**Point defects in crystals that contain oxygen: gap between filled and empty levels and distance to the site's neighbours**

Here are 6 point defects in crystals that contain oxygen, with their gap between filled and empty levels and distance to the site's neighbours as calculated with LDA+U using SIESTA 5.4.2.

```
crystal    crystal structure                      defect  gap between filled and empty levels (eV)  mean distance to neighbours (Å)
Zn3CdO4                   Pm  Cu-doped, cell of 32 atoms                                     0.520                             1.95
SrTi2PbO6               P4mm                    8.33% Cl                                     0.494                             2.31
ZnO                   P6_3mc                      25% Cu                                     0.000                             1.94
MgZn4O5                 Imm2                      25% Fe                                     0.000                             1.99
GaCuO2              P6_3/mmc                     6.25% F                                     0.000                             2.07
Zr2HfTiO8                 Pm   N-doped, cell of 24 atoms                                     0.127                             2.01
```

As for distance to the site's neighbours and gap between filled and empty levels, the table gives no sign that one tracks the other.